**Calculated band gaps for crystals that contain oxygen**

For 10 crystals that contain oxygen, we compute the band gaps with PBE, using CP2K, and collect the results in the table below. The crystal structures come from an earlier relaxation with PBEsol. The column for mean atomic mass needs no calculation, since the formula alone determines it.

| crystal | structure | band gap (eV) | mean atomic mass (u) |
|---|---|---|---|
| TiNbO4 | Cmmm | 0.00 | 34.1 |
| NbGaO4 | C2/m | 3.56 | 37.8 |
| BaSrTi2O6 | Pm | 1.98 | 41.7 |
| LaYTi2O6 | Fm-3m | 0.00 | 42.0 |
| LiTaO3 | P4/mbm | 2.44 | 47.2 |
| Hf2SiSnO8 | Imm2 | 2.49 | 52.6 |
| SrZnOsO4 | I4mm | 0.00 | 58.2 |
| Hf3TiO8 | Amm2 | 2.79 | 59.3 |
| BaSrPdO3 | Imm2 | 0.41 | 63.2 |
| Zr2SnPb3O9 | P4mm | 2.25 | 71.1 |

For this set of crystals, knowing the band gap tells us little about the mean atomic mass.

With PBE, calculated band gaps usually fall below the measured ones.